Formation energy and Fermi velocity for a set of crystals that contain copper

In this exercise we examine 15 crystals that contain copper. The table reports their formation energy and Fermi velocity, each calculated with HSE06 as implemented in the unnamed plane-wave code.

| crystal | structure | formation energy (eV/atom) | mean Fermi velocity (×10⁵ m/s) |
|---|---|---|---|
| AlCu2W | P4/mmm | 0.10 | 8.66 |
| Cu2W | P6/mmm | 0.54 | 3.91 |
| InCu2Au | P4/mmm | -0.12 | 13.18 |
| InCu2N | R-3m | 0.68 | 7.88 |
| La2CdCu | P4/mmm | -0.25 | 3.68 |
| NiCu3 | I4/mmm | 0.07 | 8.54 |
| NbCu2 | Immm | 0.16 | 5.30 |
| NiCuPdSb | Pmmm | -0.25 | 7.42 |
| InCuSe2 | R-3m | -0.38 | 3.86 |
| TaCu2 | Immm | 0.20 | 6.26 |
| TaCu2 | P6/mmm | 0.08 | 6.71 |
| VCu3 | P4/mmm | 0.11 | 4.96 |
| Ti2CuMo | P4/mmm | -0.10 | 4.33 |
| Ba3Cu | Cmmm | 0.06 | 2.80 |
| Al2NiCu | Heusler | -0.49 | 13.29 |

The formation energy is highest for InCu2N, which reaches 0.68 eV/atom, and lowest for Al2NiCu, which has -0.49 eV/atom. In this table, the Fermi velocity and the formation energy show no clear relation to each other. Although the Fermi velocity of Cu2W, 3.91 ×10⁵ m/s, is close to that of InCuSe2, 3.86 ×10⁵ m/s, their formation energies differ clearly: 0.54 eV/atom against -0.38 eV/atom. The 3 crystals that contain nickel have a mean formation energy of -0.22 eV/atom, the others one of 0.09 eV/atom.